**Results for zinc-doped crystals: change in volume per atom, density of states near the Fermi level and distance to the site's neighbours**

We computed change in volume per atom, density of states near the Fermi level and distance to the site's neighbours with r2SCAN in VASP 6.6.1 for 7 zinc-doped crystals, and the table gives the results.

| crystal | crystal structure | defect | change in volume (%) | DOS within 0.4 eV of the Fermi level (states/eV per atom) | mean distance to neighbours (Å) |
|---|---|---|---|---|---|
| Al | fcc | Zn-doped, cell of 27 atoms | -0.205 | 0.337 | 2.81 |
| AlBSb2 | R3m | Zn-doped, cell of 28 atoms | 1.888 | 0.144 | 2.63 |
| InTe | rock salt | Zn-doped, cell of 32 atoms | -1.407 | 0.403 | 2.99 |
| Ga2Cu | P4/mmm | Zn-doped, cell of 24 atoms | 1.418 | 0.251 | 2.70 |
| La3Al11 | Immm | Zn-doped, cell of 28 atoms | -0.138 | 0.317 | 3.08 |
| Co | fcc | Zn-doped, cell of 27 atoms | 0.618 | 0.736 | 2.52 |
| Li2GaAu | F-43m | Zn-doped, cell of 32 atoms | 0.008 | 0.285 | 2.68 |

- For the distance to the site's neighbours, the extremes are Zn-doped La3Al11 (3.08 Å) and Zn-doped Co (2.52 Å).
- The distance to the site's neighbours and the change in volume per atom tend to move in opposite directions: where the distance to the site's neighbours is larger, the change in volume per atom is mostly smaller.
- Look at Zn-doped AlBSb2 and Zn-doped Co to see that the rule is not strict: Zn-doped AlBSb2 has a larger distance to the site's neighbours (2.63 Å against 2.52 Å), but a larger change in volume per atom (1.888 % against 0.618 %).
- For Zn-doped Ga2Cu the distance to the site's neighbours is 2.70 Å, for Zn-doped Li2GaAu it is 2.68 Å, which is nearly the same. The change in volume per atom, however, is 1.418 % for Zn-doped Ga2Cu and 0.008 % for Zn-doped Li2GaAu.